### Lattice parameter a, density of states near the Fermi level, density and formation energy of crystals of space group P4mm that contain gallium

For 7 crystals of space group P4mm that contain gallium, we calculated the lattice parameter a, density of states near the Fermi level, density and formation energy with PBE, running CP2K. Here is what came out.

| crystal | a (Å) | DOS within 0.2 eV of the Fermi level (states/eV per atom) | density (g/cm³) | formation energy (eV/atom) |
|---|---|---|---|---|
| AlGaPdPt | 3.0762 | 0.4 | 11.00 | -0.7100 |
| MnCr3GaSn | 2.9967 | 0.9 | 8.22 | 0.2271 |
| AlGaCoPd | 2.9770 | 0.3 | 8.15 | -0.5529 |
| MnCr3GaIn | 2.9617 | 0.9 | 8.12 | 0.1649 |
| AlGaNiPd | 2.9781 | 0.4 | 8.00 | -0.5995 |
| MnCr3AlGa | 2.9251 | 0.7 | 6.92 | -0.0721 |
| ZnAlGa | 2.8356 | 0.3 | 5.02 | 0.0748 |

On the whole, the lattice parameter a follows the density upward, although some crystals may not fit the trend. The trend does not hold for AlGaCoPd compared with AlGaNiPd. With 8.15 g/cm³ against 8.00 g/cm³, AlGaCoPd has the higher density, but its lattice parameter a of 2.9770 Å is smaller than that of AlGaNiPd, which is 2.9781 Å. Averaged over the 3 crystals that contain palladium, the lattice parameter a is 3.0104 Å. The other crystals average 2.9298 Å.